### Notes on crystals with the spinel structure: band gap and lattice parameter a

Calculations with PBEsol+D3 in GPAW give the band gap and lattice parameter a of 7 crystals with the spinel structure. The table collects the results.

\begin{tabular}{lrr}
\hline
crystal & band gap (eV) & a (Å) \\
\hline
ZnAl2O4 & 4.00 & 8.086 \\
ZnAl2S4 & 2.35 & 9.908 \\
Al2CdS4 & 2.49 & 10.173 \\
Al2HgS4 & 1.46 & 10.205 \\
Ga2CdS4 & 1.53 & 10.296 \\
ZnIn2S4 & 1.43 & 10.484 \\
In2CdS4 & 1.34 & 10.744 \\
\hline
\end{tabular}

- The lattice parameter a spans a range from 8.086 Å for ZnAl2O4 to 10.744 Å for In2CdS4.
- Crystals with a larger band gap tend to have a smaller lattice parameter a. The rule is not strict.
- Not every pair follows this. Al2CdS4 has a band gap of 2.49 eV, and ZnAl2S4 one of 2.35 eV. The lattice parameter a of Al2CdS4 is larger, however, at 10.173 Å compared with 9.908 Å.
- Of the crystals listed, 4 contain aluminium. Their mean lattice parameter a is 9.593 Å. The mean for the remainder is 10.508 Å.